Point defects in crystals that contain gallium: distance to the site's neighbours, change in volume per atom and maximum gap near the Fermi level

This table gives 9 point defects in crystals that contain gallium and their distance to the site's neighbours, change in volume per atom and maximum gap near the Fermi level. All values come from r2SCAN calculations run in GPAW.

```
crystal,crystal structure,defect,mean distance to neighbours (Å),change in volume (%),max. gap near the Fermi level (eV)
Al3Ga4As7,Cm,"Be-doped, cell of 28 atoms",2.292,-1.93,1.63
Ga2HgS4,I-4,"In-doped, cell of 35 atoms",2.564,1.34,1.96
Al5GaAs6,P3m1,5% Si,2.418,-0.39,1.10
Al2GaAs3,P3m1,"Te-doped, cell of 24 atoms",2.682,2.75,1.49
GaAlAs2,Cm,"Si-doped, cell of 32 atoms",2.415,0.07,1.51
AlGa4As5,I-4,"Sn-doped, cell of 40 atoms",2.622,2.22,0.98
Al3Ga2As5,R3m,"Sn-doped, cell of 30 atoms",2.652,2.41,1.11
AlGa3Sb4,Pmm2,"Te-doped, cell of 32 atoms",2.762,1.26,0.62
GaAlN2,R3m,"P-doped, cell of 28 atoms",2.218,4.76,2.70
```

The maximum gap near the Fermi level of P-doped GaAlN2 is 2.70 eV. This is the largest value in the table. The maximum gap near the Fermi level of Te-doped AlGa3Sb4 is the smallest, at 0.62 eV. The maximum gap near the Fermi level and the distance to the site's neighbours tend to move in opposite directions. A larger maximum gap near the Fermi level usually goes with a smaller distance to the site's neighbours. In-doped Ga2HgS4 and Si-doped GaAlAs2 are an exception. In-doped Ga2HgS4 has the larger maximum gap near the Fermi level (1.96 eV against 1.51 eV). Yet its distance to the site's neighbours is larger, at 2.564 Å against 2.415 Å.